Mean nearest-neighbour distance, minimum direct gap and electron affinity for films with (100) faces

Below are mean nearest-neighbour distance, minimum direct gap and electron affinity for 12 films with (100) faces. The values were computed with PBEsol, using GPAW.

```
crystal,crystal structure,film,mean nearest-neighbour distance (Å),minimum direct gap (eV),electron affinity (eV)
ZrTiO4(100),C2,9.7 Å,1.89,3.06,4.5
KLaTiO4(100),P4/nmm,7.6 Å,2.09,2.99,1.7
KC(100),Immm,4.7 Å,2.07,2.88,0.8
LaNbSi2O8(100),I-4m2,6.9 Å,1.74,2.73,4.6
LiGaSeS(100),Pmn2_1,5.8 Å,2.33,2.05,4.0
CdPb2S3(100),Immm,8.0 Å,2.56,1.60,3.4
MgHg2SeS2(100),I-4m2,4.2 Å,2.45,1.51,4.1
Cd2TeSe(100),Pmn2_1,6.7 Å,2.63,1.48,3.9
AlGa2As3(100),Imm2,8.1 Å,2.45,1.21,4.2
GaIn2As3(100),I-4m2,4.2 Å,2.51,1.13,3.9
MgHg2Te3(100),I-4m2,9.2 Å,2.76,1.07,4.1
ScAlAsP(100),Pmn2_1,6.1 Å,2.41,0.88,3.9
```

In most cases, the larger the mean nearest-neighbour distance, the smaller the minimum direct gap. CdPb2S3(100) and ScAlAsP(100) depart from this. The mean nearest-neighbour distance of CdPb2S3(100) is larger (2.56 Å against 2.41 Å), but its minimum direct gap is larger (1.60 eV against 0.88 eV). Compared with LaNbSi2O8(100), KLaTiO4(100) too has the larger mean nearest-neighbour distance (2.09 Å against 1.74 Å) but a minimum direct gap that is larger (2.99 eV against 2.73 eV). MgHg2Te3(100) has the largest mean nearest-neighbour distance in the table (2.76 Å), LaNbSi2O8(100) the smallest (1.74 Å).